### Table of electron affinity, ionisation energy and minimum direct gap for films that contain nitrogen

Calculated with RPBE in SIESTA: electron affinity, ionisation energy and minimum direct gap for 9 films that contain nitrogen. Before these runs, each structure was relaxed with PBE.

```
crystal           crystal structure    film  electron affinity (eV)  ionisation energy (eV)  minimum direct gap (eV)
Ge2N2O(010)                  Cmc2_1   5.8 Å                     4.7                     6.2                      1.5
SiGeN2O(010)                     Cm   9.0 Å                     4.4                     6.3                      1.9
InN(10-10)                 wurtzite   6.2 Å                     4.2                     5.0                      0.8
AlGaPN(11-20)                  P3m1   5.3 Å                     4.1                     5.2                      1.3
In5As2P2N(11-20)                R3m   8.3 Å                     4.1                     4.9                      0.9
GaInN2(110)                   I-42d   3.4 Å                     3.7                     5.3                      2.0
BN(11-20)                  wurtzite  12.8 Å                     2.6                     6.7                      4.4
Sc2AlN3(001)                 I4/mmm  13.1 Å                     2.5                     2.7                      0.2
Ba3SbN(11-20)              P6_3/mmc   7.6 Å                     0.6                     1.4                      0.8
```

- A larger minimum direct gap generally goes with a higher ionisation energy here, though not in every case.
- Compare In5As2P2N(11-20) and InN(10-10). In5As2P2N(11-20) has a larger minimum direct gap (0.9 eV vs 0.8 eV), but its ionisation energy is lower: 4.9 eV vs 5.0 eV.
- The minimum direct gap of BN(11-20), 4.4 eV, is the largest in the table. That of Sc2AlN3(001), 0.2 eV, is the smallest.